## Volumes per atom of crystals of space group Pmn2_1

For this table we took 9 crystals of space group Pmn2_1 and ran PET-OMAD-S calculations in UPET to get their volumes per atom. The mean atomic mass column came from the formulas, not from the calculations.

\begin{tabular}{lrr}
\hline
crystal & volume per atom (Å³) & mean atomic mass (u) \\
\hline
CdZnS2 & 21.8 & 60.48 \\
Ru2TeC & 15.2 & 85.44 \\
Mg2SeS & 24.3 & 39.91 \\
AlCuRu2 & 13.0 & 73.17 \\
GaPt2Sb & 17.7 & 145.41 \\
PtIrSi2 & 14.4 & 110.87 \\
GaCd2AgS4 & 22.8 & 66.33 \\
ZrVSi2 & 15.0 & 49.58 \\
Cd2TeS & 29.1 & 96.12 \\
\hline
\end{tabular}

We looked for a link between volume per atom and mean atomic mass and, for these crystals, did not find a clear one. Of all the crystals, Cd2TeS had the largest volume per atom, 29.1 Å³, and AlCuRu2 had the smallest volume per atom, 13.0 Å³. The 4 crystals that contain sulfur had a mean volume per atom of 24.5 Å³, compared with 15.1 Å³ for the others.